We calculated the surface energy and mean nearest-neighbour distance of 10 films with (0001) faces. The method was PET-MAD-S 1.6, and the program was UPET 0.3.1.

| crystal | crystal structure | film | surface energy (J/m²) | mean nearest-neighbour distance (Å) |
|---|---|---|---|---|
| LuAl3(0001) | P6_3/mmc | 9.2 Å | 1.3 | 2.809 |
| Te(0001) | P3_221 | 21.9 Å | 0.5 | 2.780 |
| VSi2(0001) | P6_222 | 6.3 Å | 2.3 | 2.459 |
| NbGe2(0001) | P6_222 | 4.5 Å | 1.7 | 2.623 |
| Ag(0001) | hcp | 9.4 Å | 0.9 | 2.901 |
| GaP(0001) | R-3m | 12.7 Å | 1.5 | 2.335 |
| SiO2(0001) | P3_221 | 11.0 Å | 2.5 | 1.589 |
| Zr3N2(0001) | R-3c | 7.9 Å | 2.6 | 2.148 |
| NaBi3(0001) | P6_3/mmc | 11.2 Å | 0.3 | 3.336 |
| Mg3Au(0001) | P6_3/mmc | 12.8 Å | 1.0 | 2.747 |

Surface energy and mean nearest-neighbour distance tend to move in opposite directions. Where the surface energy is higher, the mean nearest-neighbour distance is usually smaller. An example against the trend is LuAl3(0001). Its surface energy of 1.3 J/m² exceeds the 0.5 J/m² of Te(0001). Its mean nearest-neighbour distance of 2.809 Å is nonetheless larger than that of Te(0001), which is 2.780 Å. The mean nearest-neighbour distance of NaBi3(0001) is the largest in this set, at 3.336 Å. At the other end, SiO2(0001) has a mean nearest-neighbour distance of 1.589 Å.